### Crystals of space group Amm2 and their volume per atom, density and formation energy

For 8 crystals of space group Amm2, we compute the volume per atom, density and formation energy with rev-vdW-DF2, using VASP, and collect the results in the table below. The formula of each crystal fixes its mean atomic mass, so this column is not a result of the calculations.

```
crystal   volume per atom (Å³)  mean atomic mass (u)  density (g/cm³)  formation energy (eV/atom)
Sn2SeS                   25.48                 87.11              5.7                      −0.517
K4BiSbO5                 21.67                 51.56              4.0                      −1.469
WMo3O12                  12.73                 41.48              5.4                      −2.103
LiSn2B4                  16.23                 41.09              4.2                       0.440
CuBS2                    15.72                 34.62              3.7                      −0.299
InB5P2N4                 12.65                 23.90              3.1                       0.086
GaB5P2N4                 12.17                 20.15              2.7                      −0.035
AlB5P2N4                 11.88                 16.58              2.3                      −0.159
```

Sn2SeS has the highest density in the table (5.7 g/cm³), and AlB5P2N4 has the lowest density (2.3 g/cm³). Crystals with a higher mean atomic mass tend to have a higher density as well. Compared with WMo3O12, K4BiSbO5 goes against the trend. It has a higher mean atomic mass, 51.56 u instead of 41.48 u, and still its density of 4.0 g/cm³ is lower than the 5.4 g/cm³ of WMo3O12. The atoms of K4BiSbO5 are heavier, yet K4BiSbO5 is less dense than WMo3O12. The reason is that they take up more room, 21.67 Å³ per atom against 12.73 Å³. Since density is the mean atomic mass divided by the volume per atom, the extra volume outweighs the extra mass. The mean density is 2.7 g/cm³ for the 3 crystals that contain phosphorus, compared with 4.6 g/cm³ for the rest of the table.